Calculated formation energy and band gap for crystals that contain selenium

We calculated formation energy and band gap for 18 crystals that contain selenium. The method was PBE and the program was Quantum ESPRESSO. The results are collected in the table below.

| crystal | structure | formation energy (eV/atom) | band gap (eV) |
|---|---|---|---|
| AgBiP2Se6 | P2_1 | -0.167 | 1.73 |
| Y4MgZnSe8 | F-43m | -1.618 | 0.69 |
| Zn3Cd3Se5S | P3m1 | -0.646 | 0.62 |
| GePb2SeS2 | P3m1 | -0.425 | 0.50 |
| Sn4Se5S3 | Cm | -0.340 | 0.39 |
| Zn2Cd3Te2Se2S | Cm | -0.551 | 0.38 |
| Zr4SeS7 | R3m | -1.526 | 0.37 |
| Mg2Hg3SeS4 | R3m | -0.616 | 0.32 |
| ZrHf3Se8 | P-4m2 | -1.051 | 0.23 |
| Nb2CdSe6 | P4_2/mnm | -0.485 | 0.00 |
| HfWSe4 | Pc | -0.527 | 0.00 |
| TaNbSe5 | Pm | -0.399 | 0.00 |
| InCuSe2 | I-42d | -0.435 | 0.00 |
| Cu2SeO | P-4m2 | -0.272 | 0.00 |
| TaBiSe4 | Cmmm | -0.351 | 0.00 |
| Pt3Te2Se4 | C2/m | -0.356 | 0.00 |
| MgPbSeS | P4/mmm | -0.774 | 0.00 |
| Cd2SeS | P4/mmm | -0.477 | 0.00 |

The band gap and the formation energy show no clear relation in this table.